**Maximum atomic spin moment, density of states near the Fermi level and degree of spin polarisation near the Fermi level across crystals of space group P2/m that contain palladium, computed values**

The table below lists the maximum atomic spin moment, density of states near the Fermi level and degree of spin polarisation near the Fermi level of 8 crystals of space group P2/m that contain palladium, all calculated with r2SCAN in VASP. Before these calculations, the structures had already been relaxed with PBEsol.

| crystal | max. spin moment of an atom (μB) | DOS within 0.2 eV of the Fermi level (states/eV per atom) | degree of spin polarisation (%) |
|---|---|---|---|
| FePdTe2Se2 | 1.498 | 0.393 | 22 |
| MnPdTe2Se2 | 3.318 | 0.479 | 10 |
| Ni5Pd | 0.791 | 1.240 | 77 |
| FeCoNiPd | 3.081 | 0.686 | 59 |
| CoPd2Pt | 2.220 | 0.964 | 52 |
| FeCoPd2 | 3.207 | 0.653 | 62 |
| CoNiPd2O4 | 1.051 | 0.413 | 76 |
| Co4PdPt2Rh | 2.074 | 0.849 | 64 |

The largest maximum atomic spin moment belongs to MnPdTe2Se2 (3.318 μB), the smallest maximum atomic spin moment to Ni5Pd (0.791 μB). Most crystals with a larger maximum atomic spin moment show a lower degree of spin polarisation near the Fermi level, but this holds as a tendency rather than a rule. Compare FeCoPd2 with FePdTe2Se2. Although FeCoPd2 has a larger maximum atomic spin moment (3.207 μB versus 1.498 μB), its degree of spin polarisation near the Fermi level is higher (62 % versus 22 %).